Table: density of states near the Fermi level and defect formation energy of tin interstitials

Entries: 7 tin interstitials. Columns: density of states near the Fermi level and defect formation energy, as calculated with r2SCAN in VASP 6.6.1.

| crystal | crystal structure | defect | DOS within 0.4 eV of the Fermi level (states/eV per atom) | defect formation energy (eV) |
|---|---|---|---|---|
| Sn | diamond | Sn interstitial, cell of 33 atoms | 0.102 | 2.5 |
| Si3Sn | C2 | Sn interstitial, cell of 33 atoms | 0.211 | 1.3 |
| Si4GeSn3 | P-43m | Sn interstitial, cell of 33 atoms | 0.271 | 3.9 |
| Sn4As3 | R-3m | Sn interstitial, cell of 29 atoms | 0.308 | 2.3 |
| AuSn4 | C2/c | Sn interstitial, cell of 31 atoms | 0.403 | 1.7 |
| Cu6SnO8 | Fm-3m | Sn interstitial, cell of 31 atoms | 0.471 | 1.2 |
| YSn3 | Cu3Au type | Sn interstitial, cell of 33 atoms | 0.491 | 3.8 |

The defect formation energy is highest for the Sn interstitial in Si4GeSn3 and lowest for the Sn interstitial in Cu6SnO8, at 3.9 eV and 1.2 eV. This table shows no consistent relation between the density of states near the Fermi level and the defect formation energy.